This page collects calculated lattice parameter a and density for 7 crystals with the rock-salt structure that contain selenium. The calculations were carried out in the unnamed code at the HSE06 level. Mean atomic masses are taken from the formulas and are not results of the calculations.

| crystal | a (Å) | mean atomic mass (u) | density (g/cm³) |
|---|---|---|---|
| AlSe | 5.42 | 53 | 4.427 |
| GaSe | 5.47 | 74 | 6.033 |
| ZnSe | 5.33 | 72 | 6.325 |
| InSe | 5.86 | 97 | 6.408 |
| NiSe | 4.93 | 69 | 7.625 |
| PbSe | 6.17 | 143 | 8.087 |
| HgSe | 5.73 | 140 | 9.865 |

- Among the listed crystals, the density is highest for HgSe, at 9.865 g/cm³, and lowest for AlSe, at 4.427 g/cm³.
- A tendency can be seen for the mean atomic mass to be higher in crystals whose density is higher.
- This does not hold for every pair. NiSe has a higher density than GaSe (7.625 g/cm³ against 6.033 g/cm³), but a lower mean atomic mass (69 u against 74 u).
- For GaSe and NiSe, the ordering in density is set by the volume per atom. The atoms of GaSe take up more room (20.46 Å³ against 14.99 Å³), and this outweighs their higher mass, since density is the ratio of the two.
- A steady rise in density is seen down the group: AlSe 4.427 g/cm³, GaSe 6.033 g/cm³, InSe 6.408 g/cm³.